The values below were calculated, not measured. They cover density of states near the Fermi level and work function for 10 films that contain antimony and were obtained with PBE in PySCF. The structures used here came from an earlier relaxation with PBEsol.

```
crystal         crystal structure                    film  DOS within 0.2 eV of the Fermi level (states/eV per atom)  work function (eV)
La2Sb2PTe(100)                  –   9 Å, P at the surface                                                       0.57                4.27
In3SbAs2(100)                   –  8 Å, As at the surface                                                       0.50                4.28
TaGe2Sb(11-20)                R3m                   5.5 Å                                                       0.59                4.30
YSb(001)                rock salt                  18.4 Å                                                       0.12                4.34
In3Bi2Sb(100)                   –  8 Å, Bi at the surface                                                       0.50                4.36
InSb(100)                       –  8 Å, Sb at the surface                                                       0.46                4.42
In3SbP2(100)                    –   8 Å, P at the surface                                                       0.63                4.46
CdAgSb(110)          half-Heusler                  11.6 Å                                                       0.37                4.47
Ag3Sb(100)                   Pmmn                   7.2 Å                                                       0.35                4.57
PbSb2(001)                      –  7 Å, Sb at the surface                                                       0.70                4.79
```

Of the crystals listed, PbSb2(001) had the highest density of states near the Fermi level, 0.70 states/eV per atom, and YSb(001) the lowest density of states near the Fermi level, 0.12 states/eV per atom. Sorting by density of states near the Fermi level gave no clear order in work function.